**Results for crystals of two elements: Fermi velocity and density of states near the Fermi level**

The table below lists the Fermi velocity and density of states near the Fermi level of 15 crystals of two elements, calculated with PBE in Quantum ESPRESSO. Each crystal structure was first relaxed with PBEsol, and the calculations were then performed on the relaxed structures. Note the mean atomic mass column: it comes straight from the formula rather than from the calculations.

```json
[
  {"crystal": "CrP", "structure": "P6_3/mmc", "mean atomic mass (u)": 41.48, "mean Fermi velocity (×10⁵ m/s)": 2.26, "DOS within 0.2 eV of the Fermi level (states/eV per atom)": 0.99},
  {"crystal": "CuO", "structure": "wurtzite", "mean atomic mass (u)": 39.77, "mean Fermi velocity (×10⁵ m/s)": 2.30, "DOS within 0.2 eV of the Fermi level (states/eV per atom)": 1.10},
  {"crystal": "MnAl", "structure": "CsCl type", "mean atomic mass (u)": 40.96, "mean Fermi velocity (×10⁵ m/s)": 2.67, "DOS within 0.2 eV of the Fermi level (states/eV per atom)": 0.98},
  {"crystal": "CoRh", "structure": "CsCl type", "mean atomic mass (u)": 80.92, "mean Fermi velocity (×10⁵ m/s)": 3.13, "DOS within 0.2 eV of the Fermi level (states/eV per atom)": 1.42},
  {"crystal": "FeB2", "structure": "P6/mmm", "mean atomic mass (u)": 25.82, "mean Fermi velocity (×10⁵ m/s)": 3.35, "DOS within 0.2 eV of the Fermi level (states/eV per atom)": 0.65},
  {"crystal": "TiGe", "structure": "rock salt", "mean atomic mass (u)": 60.25, "mean Fermi velocity (×10⁵ m/s)": 3.59, "DOS within 0.2 eV of the Fermi level (states/eV per atom)": 0.31},
  {"crystal": "PdIr", "structure": "R-3m", "mean atomic mass (u)": 149.32, "mean Fermi velocity (×10⁵ m/s)": 4.06, "DOS within 0.2 eV of the Fermi level (states/eV per atom)": 1.24},
  {"crystal": "VPt2", "structure": "Immm", "mean atomic mass (u)": 147.03, "mean Fermi velocity (×10⁵ m/s)": 4.70, "DOS within 0.2 eV of the Fermi level (states/eV per atom)": 0.68},
  {"crystal": "NbFe", "structure": "Cmmm", "mean atomic mass (u)": 74.38, "mean Fermi velocity (×10⁵ m/s)": 4.95, "DOS within 0.2 eV of the Fermi level (states/eV per atom)": 0.79},
  {"crystal": "MoB", "structure": "Cmcm", "mean atomic mass (u)": 53.38, "mean Fermi velocity (×10⁵ m/s)": 5.86, "DOS within 0.2 eV of the Fermi level (states/eV per atom)": 0.44},
  {"crystal": "Al2Ni", "structure": "P-3m1", "mean atomic mass (u)": 37.55, "mean Fermi velocity (×10⁵ m/s)": 6.34, "DOS within 0.2 eV of the Fermi level (states/eV per atom)": 0.38},
  {"crystal": "AlNi", "structure": "CsCl type", "mean atomic mass (u)": 42.84, "mean Fermi velocity (×10⁵ m/s)": 7.40, "DOS within 0.2 eV of the Fermi level (states/eV per atom)": 0.41},
  {"crystal": "LiZn", "structure": "R-3m", "mean atomic mass (u)": 36.16, "mean Fermi velocity (×10⁵ m/s)": 9.76, "DOS within 0.2 eV of the Fermi level (states/eV per atom)": 0.33},
  {"crystal": "MgAl", "structure": "R-3m", "mean atomic mass (u)": 25.64, "mean Fermi velocity (×10⁵ m/s)": 11.99, "DOS within 0.2 eV of the Fermi level (states/eV per atom)": 0.40},
  {"crystal": "InSb", "structure": "Immm", "mean atomic mass (u)": 118.29, "mean Fermi velocity (×10⁵ m/s)": 12.43, "DOS within 0.2 eV of the Fermi level (states/eV per atom)": 0.39}
]
```

InSb has the highest Fermi velocity in the table, at 12.43 ×10⁵ m/s, whereas the lowest Fermi velocity belongs to CrP, at 2.26 ×10⁵ m/s. If the crystals are compared in pairs, the one with the higher Fermi velocity usually has the lower density of states near the Fermi level. AlNi and TiGe go against this tendency. The Fermi velocity is higher for AlNi (7.40 ×10⁵ m/s) than for TiGe (3.59 ×10⁵ m/s), whereas the density of states near the Fermi level of AlNi, 0.41 states/eV per atom, is higher than that of TiGe, 0.31 states/eV per atom.